**Density, Young's modulus and elastic constant C11 of crystals of space group P-62m**

I ran PET-OMAD-S calculations in UPET on 12 crystals of space group P-62m to get their density, Young's modulus and elastic constant C11. The table gives the results. The mean atomic mass is determined by the formula and is not a computed result.

| crystal | density (g/cm³) | Young's modulus (GPa) | mean atomic mass (u) | C11 (GPa) |
|---|---|---|---|---|
| Mg4PCl5 | 2.10 | 30.67 | 31 | 46.40 |
| NaCaP | 2.35 | 73.31 | 31 | 76.72 |
| TaNb5N6 | 9.66 | 435.95 | 61 | 509.29 |
| BaCl2 | 4.08 | 39.27 | 69 | 57.05 |
| SrAs | 4.51 | 57.28 | 81 | 69.78 |
| BaBr2 | 5.02 | 31.91 | 99 | 47.70 |
| Hf3Cu4As2 | 11.48 | 148.88 | 104 | 200.84 |
| Hf3Sb2S3 | 8.18 | 112.63 | 109 | 186.41 |
| PdWGe | 13.52 | 211.45 | 121 | 319.68 |
| Hf3Bi2S3 | 9.34 | 105.45 | 131 | 166.36 |
| Re3Bi2S3 | 11.70 | 107.54 | 134 | 271.40 |
| TiPt6Si2 | 15.98 | 113.81 | 142 | 281.20 |

TaNb5N6 has the highest elastic constant C11 in the table, 509.29 GPa, and Mg4PCl5 the lowest, 46.40 GPa. On the whole, the Young's modulus is higher where the elastic constant C11 is higher. An exception I find is Re3Bi2S3, whose elastic constant C11 (271.40 GPa) is higher than that of Hf3Cu4As2 (200.84 GPa) while its Young's modulus (107.54 GPa) is lower than that of Hf3Cu4As2 (148.88 GPa).